# Crystals that contain germanium: calculated mean nearest-neighbour distances

The table lists 7 crystals that contain germanium with their mean nearest-neighbour distances, calculated with PBE in GPAW. Only the mean atomic mass is taken from the formula. The other values are calculated.

| crystal | structure | mean nearest-neighbour distance (Å) | mean atomic mass (u) |
|---|---|---|---|
| VGe2 | P6_422 | 2.612 | 65 |
| SiGe3 | Cc | 2.438 | 61 |
| Be2SiGeAs2P2 | P1 | 2.246 | 41 |
| Be4Si3GeAs4P4 | Cm | 2.240 | 39 |
| Si10GeC | Cm | 2.222 | 30 |
| GeSn3C4 | Pm | 1.859 | 60 |
| SiGeC6 | P-4m2 | 1.712 | 22 |

Crystals with a higher mean atomic mass mostly have a larger mean nearest-neighbour distance as well. GeSn3C4 and Be4Si3GeAs4P4 go against this tendency: GeSn3C4 has the higher mean atomic mass (60 u against 39 u), yet its mean nearest-neighbour distance, 1.859 Å, is smaller than that of Be4Si3GeAs4P4, 2.240 Å. The largest mean nearest-neighbour distance belongs to VGe2, at 2.612 Å. The smallest belongs to SiGeC6, at 1.712 Å.